### Crystals of space group P4/mmm that contain platinum: Young's modulus, elastic constant C12 and Poisson's ratio

This covers 18 crystals of space group P4/mmm that contain platinum. The Young's modulus, elastic constant C12 and Poisson's ratio in the table were all obtained from PET-OMat-S calculations in UPET.

```
crystal    Young's modulus (GPa)  C12 (GPa)  Poisson's ratio
Fe5Pd4Pt                  198.30         35            0.278
Sc2V2CuPt                  88.34         80            0.347
Al6CuPt                    51.63         85            0.413
Ti2AgPt                   144.62         91            0.321
LuIn2Pt                    79.45         97            0.347
LuPtSn2                    79.91        104            0.363
CoNi2Pt3                  231.13        106            0.302
PtGeTeSe                   85.91        106            0.329
Ti2AuPt                   168.68        109            0.318
CuPtTe2                    52.03        110            0.404
Ag2PtIr                   113.63        119            0.384
MnCoNiPt                  228.65        138            0.270
Mn2Ni9Pt                  225.46        152            0.295
Ti2CuPt                    89.32        153            0.403
Co2Ni9Pt                  238.44        157            0.299
Al2CoPt                   124.06        169            0.382
MnCoPt6                   199.65        171            0.335
Ni3PtRu4                  294.57        179            0.302
```

Al6CuPt has the highest Poisson's ratio in the table (0.413), and MnCoNiPt has the lowest Poisson's ratio (0.270). Crystals with a higher Poisson's ratio mostly have a lower Young's modulus, though not in every case. Ti2CuPt doesn't fit that tendency. Its Poisson's ratio is higher than that of LuIn2Pt (0.403 against 0.347), yet its Young's modulus is higher (89.32 GPa against 79.45 GPa).